The following table gives calculated values of minimum direct gap and formation energy for 8 crystals of space group P3m1. All calculations used PBE and were run in VASP 6.6.1. These results say nothing about whether each crystal can be made, and some of the crystals are known only from calculations.

```
crystal     minimum direct gap (eV)  formation energy (eV/atom)
Sc3Al2InN6                    1.708                       -1.19
Cd2HgSeS2                     0.155                       -0.45
Zn3HgSeS3                     0.735                       -0.58
Mg6Se5S                       2.634                       -1.28
Y3Sc2InN6                     1.048                       -1.42
CuBiO2                        0.942                       -0.59
LaYSc2O6                      3.658                       -3.39
ZnHgSeS                       0.184                       -0.41
```

Crystals with a larger minimum direct gap tend to have a lower formation energy. The trend does not hold for every pair. Sc3Al2InN6 has the larger minimum direct gap (1.708 eV against 1.048 eV), yet its formation energy is higher than that of Y3Sc2InN6 (-1.19 eV/atom against -1.42 eV/atom). The mean formation energy is -2.00 eV/atom over the 3 crystals that contain scandium and -0.66 eV/atom over the rest. The highest formation energy in the table belongs to ZnHgSeS, with -0.41 eV/atom. The lowest belongs to LaYSc2O6, with -3.39 eV/atom.